# Table of densities of states near the Fermi level for a set of crystals that contain barium

Calculations with rVV10 in VASP have now been completed for 9 crystals that contain barium, and the table presents the resulting densities of states near the Fermi level. All calculations start from structures that had previously been relaxed with r2SCAN. The column for mean atomic mass requires no calculation, since it is determined by the formula.

| crystal | DOS within 0.2 eV of the Fermi level (states/eV per atom) | mean atomic mass (u) |
|---|---|---|
| Ba2ZrRuO6 (P4/mmm) | 0.50 | 56.3 |
| BaPdS2O (Cmcm) | 0.49 | 64.8 |
| Ba2PdO3 (Immm) | 0.13 | 71.5 |
| Ba3Al2Si2 (Immm) | 0.52 | 74.6 |
| Ba2IrO4 (I4/mmm) | 0.53 | 75.8 |
| Ba3Al2In2 (Immm) | 1.09 | 99.4 |
| Ba3Al2Sn2 (Immm) | 0.39 | 100.5 |
| BaCuTe2 (P4/nmm) | 0.24 | 114.0 |
| Ba3Al2Pb2 (Immm) | 0.39 | 125.8 |

Within this set of crystals, the mean atomic mass gives no reliable indication of the density of states near the Fermi level. Ba3Al2In2 and Ba3Al2Sn2 show that a similar mean atomic mass need not imply a similar density of states near the Fermi level: their mean atomic masses are 99.4 u and 100.5 u, their densities of states near the Fermi level 1.09 states/eV per atom and 0.39 states/eV per atom. The density of states near the Fermi level ranges from 0.13 states/eV per atom for Ba2PdO3 to 1.09 states/eV per atom for Ba3Al2In2.